Calculated elastic constant C12 and volume per atom of crystals of three elements

Below are PET-OMat-S values of elastic constant C12 and volume per atom for 9 crystals of three elements, all calculated with UPET.

| crystal | structure | C12 (GPa) | volume per atom (Å³) |
|---|---|---|---|
| NbSn2B | R3m | 61.5 | 19.4 |
| Li2TlPb | Heusler | 21.9 | 21.9 |
| Hg8SeS7 | P3m1 | 39.3 | 27.5 |
| GaAuO2 | R-3m | 91.4 | 12.5 |
| PdRuSi4 | P4/mmm | 120.8 | 15.7 |
| AlCuAg2 | I-4m2 | 116.3 | 15.5 |
| BaNiCu2 | R3m | 51.0 | 21.0 |
| SrHfSb6 | P4/mmm | 54.7 | 27.3 |
| Al3Sb2P | I-4m2 | 22.4 | 26.8 |

The volume per atom is usually smaller where the elastic constant C12 is higher. Compared with Li2TlPb, Hg8SeS7 has a higher elastic constant C12 (39.3 GPa versus 21.9 GPa) and yet a larger volume per atom (27.5 Å³ versus 21.9 Å³). Values of elastic constant C12 range from 21.9 GPa for Li2TlPb to 120.8 GPa for PdRuSi4.